## Crystals that contain sulfur: calculated degree of spin polarisation near the Fermi level, density of states near the Fermi level and maximum atomic spin moment

Here we look at 11 crystals that contain sulfur. Their degree of spin polarisation near the Fermi level, density of states near the Fermi level and maximum atomic spin moment, given in the table, come from calculations with optB88-vdW carried out in VASP 6.6.1. The crystal structures used here had been relaxed beforehand with another method, PBE+D3(BJ). Note that the column for the mean atomic mass comes from the formula alone and not from the calculations. Whether every crystal in the list can be made is not something these calculations reveal, and some of them exist only on paper.

```
crystal   structure  degree of spin polarisation (%)  DOS within 0.2 eV of the Fermi level (states/eV per atom)  max. spin moment of an atom (μB)  mean atomic mass (u)
VMoSeS3        P3m1                               30                                                      0.262                             0.751                 53.67
VWSeS3         P3m1                               31                                                      0.262                             0.751                 68.32
VMoS4         P-6m2                               37                                                      0.330                             0.687                 45.86
VPtS4          C2/m                               75                                                      0.363                             1.139                 62.38
VSnSe2S2       P3m1                               76                                                      0.399                             1.181                 65.29
VWSe2S2       P-6m2                               44                                                      0.438                             0.662                 76.14
VSnS4          P2/m                               57                                                      0.464                             0.769                 49.65
HfVS4          C2/m                               82                                                      0.485                             1.000                 59.61
ReWSeS3        P3m1                               15                                                      0.485                             0.455                 90.87
ReWSe2S2      P-6m2                                4                                                      0.492                             0.243                 98.69
VFeSe2S2      P-6m2                               32                                                      0.537                             1.249                 54.81
```

- The maximum atomic spin moment ranges from 0.243 μB for ReWSe2S2 up to 1.249 μB for VFeSe2S2.
- There is a general tendency for the degree of spin polarisation near the Fermi level to be higher in crystals whose maximum atomic spin moment is larger, even if not every pair follows it.
- VFeSe2S2 and VSnS4 go against this tendency. VFeSe2S2 has the larger maximum atomic spin moment (1.249 μB against 0.769 μB), yet its degree of spin polarisation near the Fermi level is lower: 32 % against 57 %.
- The same kind of reversal occurs for VMoSeS3 relative to VWSe2S2. Here VMoSeS3 is the crystal with the larger maximum atomic spin moment, 0.751 μB as opposed to 0.662 μB, while its degree of spin polarisation near the Fermi level turns out to be lower than that of VWSe2S2 (30 % against 44 %).
- If we split the table, the 4 crystals that contain tungsten come to a mean maximum atomic spin moment of 0.528 μB, and the remaining ones to 0.968 μB.